# Calculated minimum direct gap, effective electron mass and volume per atom of crystals of space group Cm

For 17 crystals of space group Cm I computed minimum direct gap, effective electron mass and volume per atom at the LDA level in CP2K. The table gives the values.

<table>
<tr><th>crystal</th><th>minimum direct gap (eV)</th><th>electron mass (mₑ)</th><th>volume per atom (Å³)</th></tr>
<tr><td>Al4GaBN6</td><td>4.2</td><td>0.37</td><td>9.6</td></tr>
<tr><td>Al3GaO6</td><td>4.0</td><td>0.38</td><td>9.4</td></tr>
<tr><td>GaAl3N4</td><td>3.8</td><td>0.30</td><td>10.4</td></tr>
<tr><td>LaYSc2O6</td><td>3.3</td><td>1.33</td><td>12.7</td></tr>
<tr><td>AlInO3</td><td>2.1</td><td>0.26</td><td>10.8</td></tr>
<tr><td>Mg3ZnSe4</td><td>1.9</td><td>0.15</td><td>24.8</td></tr>
<tr><td>Mg2GeSnO4</td><td>1.8</td><td>0.38</td><td>12.1</td></tr>
<tr><td>Al2GaIn2P5</td><td>1.5</td><td>0.34</td><td>21.7</td></tr>
<tr><td>AlCuBr2Cl2</td><td>1.4</td><td>0.36</td><td>22.0</td></tr>
<tr><td>ZnSnO2</td><td>1.4</td><td>0.22</td><td>15.5</td></tr>
<tr><td>YAl2Ga2InP6</td><td>1.2</td><td>0.21</td><td>22.1</td></tr>
<tr><td>Al2GaSb2P</td><td>0.9</td><td>0.23</td><td>25.1</td></tr>
<tr><td>AlGa2In3Se3S3</td><td>0.6</td><td>0.13</td><td>24.3</td></tr>
<tr><td>Zn4Te3S</td><td>0.6</td><td>0.12</td><td>25.0</td></tr>
<tr><td>In2Sb2Te3S3</td><td>0.5</td><td>0.22</td><td>26.4</td></tr>
<tr><td>Ga7As2P3N2</td><td>0.4</td><td>0.07</td><td>17.5</td></tr>
<tr><td>YAl2Ga2InSb6</td><td>0.4</td><td>0.07</td><td>30.6</td></tr>
</table>

On the whole, a larger minimum direct gap goes with a larger effective electron mass in this table. An exception is GaAl3N4: its minimum direct gap (3.8 eV) is larger than that of Mg2GeSnO4 (1.8 eV), yet its effective electron mass (0.30 mₑ) is smaller than that of Mg2GeSnO4 (0.38 mₑ).

With LDA, volumes usually fall slightly short of measured ones, so the densities here are likely slightly too high.